Using SIESTA and PBEsol, I worked out the minimum direct gaps of 10 crystals that contain beryllium. The results are gathered in the table. The mean atomic mass is not a result of the calculations. I read it off the formula.

```
crystal,structure,minimum direct gap (eV),mean atomic mass (u)
MgBe3O4,P3m1,4.452,14.42
LiBeSb,P6_3mc,1.002,45.90
NaBeAs,P6_3/mmc,1.657,35.64
ZnBeSe2,P3m1,2.286,58.08
BaBe3O4,P-62c,4.476,28.55
CaBe3O4,P-62c,4.005,16.39
ZnBeHg2Te4,Pmm2,0.559,123.25
K2Be2AsP,P-6m2,1.056,33.69
BeCdTeSe,P3m1,0.539,82.00
Be3PbO4,P-62c,3.441,37.28
```

The minimum direct gaps range from 0.539 eV for BeCdTeSe up to 4.476 eV for BaBe3O4. Crystals with a larger minimum direct gap mostly turn out to have a lower mean atomic mass. The tendency does not hold for ZnBeSe2 compared with K2Be2AsP. Although the minimum direct gap of ZnBeSe2 is larger (2.286 eV against 1.056 eV), its mean atomic mass, 58.08 u, is higher than the 33.69 u of K2Be2AsP. The 4 crystals that contain oxygen average 4.093 eV in minimum direct gap. The remaining ones average 1.183 eV. Keep in mind that calculations of this sort leave open whether all of these crystals can be made, and some exist only on paper.